For 10 crystals that contain lutetium we ran PBE calculations in the unnamed code. The table shows the resulting band gap and elastic constant C12.

```
crystal      structure  band gap (eV)  C12 (GPa)
LuGaO3             R3c          3.097        143
LuAl3       Cu3Au type          0.000         39
LuAl2GaO6           R3          3.934        162
LuHS            P4/nmm          0.431         58
LuGa3       Cu3Au type          0.000         44
LuAl3O6             R3          4.885        158
LuScAlBiO6          R3          2.665        134
LuSc2AlO6           R3          4.403        147
LuIn3       Cu3Au type          0.000         40
LaLu3S4          Pm-3m          0.000         25
```

The highest elastic constant C12 in the table belongs to LuAl2GaO6 (162 GPa). The lowest elastic constant C12 belongs to LaLu3S4 (25 GPa). On the whole, a higher elastic constant C12 goes with a larger band gap in this table. Expect some exceptions. Compare LuAl2GaO6 with LuAl3O6: LuAl2GaO6 has a higher elastic constant C12 (162 GPa versus 158 GPa), and still its band gap of 3.934 eV is smaller than the 4.885 eV of LuAl3O6. The 5 crystals that contain oxygen have a mean elastic constant C12 of 149 GPa. For the others the mean is 41 GPa. Do not expect a monotonic group trend in elastic constant C12 here. The series is LuAl3 39 GPa, LuGa3 44 GPa, LuIn3 40 GPa.

Calculations of this kind do not tell us whether all of these crystals can actually be made. Some of them exist only on paper.